### Calculated minimum direct gap, ionisation energy, surface energy and mean nearest-neighbour distance for films with (100) faces

Using Quantum ESPRESSO 7.5 with PBEsol, the minimum direct gap, ionisation energy, surface energy and mean nearest-neighbour distance were calculated for 10 films with (100) faces. The table below shows what came out.

| crystal | crystal structure | film | minimum direct gap (eV) | ionisation energy (eV) | surface energy (J/m²) | mean nearest-neighbour distance (Å) |
|---|---|---|---|---|---|---|
| Al4N3F3(100) | C2 | 4.1 Å | 0.6 | 4.5 | 1.9 | 1.864 |
| Al3In2As5(100) | I-4m2 | 4.1 Å | 1.6 | 5.3 | 0.6 | 2.450 |
| GaTlSe2(100) | I4/mcm | 15.9 Å | 0.5 | 5.6 | 0.2 | 2.626 |
| AlB2N3(100) | I-4m2 | 5.4 Å | 2.8 | 5.6 | 0.9 | 1.502 |
| PbCl2(100) | Pnma | 15.1 Å | 2.9 | 5.7 | 0.4 | 2.794 |
| MgCd4Se5(100) | I-4m2 | 4.3 Å | 2.0 | 5.8 | 0.3 | 2.548 |
| YAlO3(100) | Pnma | 5.3 Å | 3.3 | 5.8 | 1.5 | 1.911 |
| Li2SnO3(100) | Cmc2_1 | 10.1 Å | 2.3 | 6.2 | 0.6 | 1.912 |
| HfO2(100) | rutile | 12.0 Å | 4.2 | 7.7 | 1.4 | 2.022 |
| CaCdF4(100) | C2/m | 12.5 Å | 4.3 | 8.1 | 0.4 | 2.321 |

In this table, a larger minimum direct gap mostly comes with a higher ionisation energy. We should read this as a tendency, since not every pair of crystals follows it. AlB2N3(100) does not follow this pattern. Its minimum direct gap of 2.8 eV is larger than the 2.0 eV of MgCd4Se5(100), yet its ionisation energy, 5.6 eV, is lower than that of MgCd4Se5(100) (5.8 eV). Of all the crystals in the table, CaCdF4(100) has the highest ionisation energy, at 8.1 eV, and Al4N3F3(100) has the lowest ionisation energy, at 4.5 eV.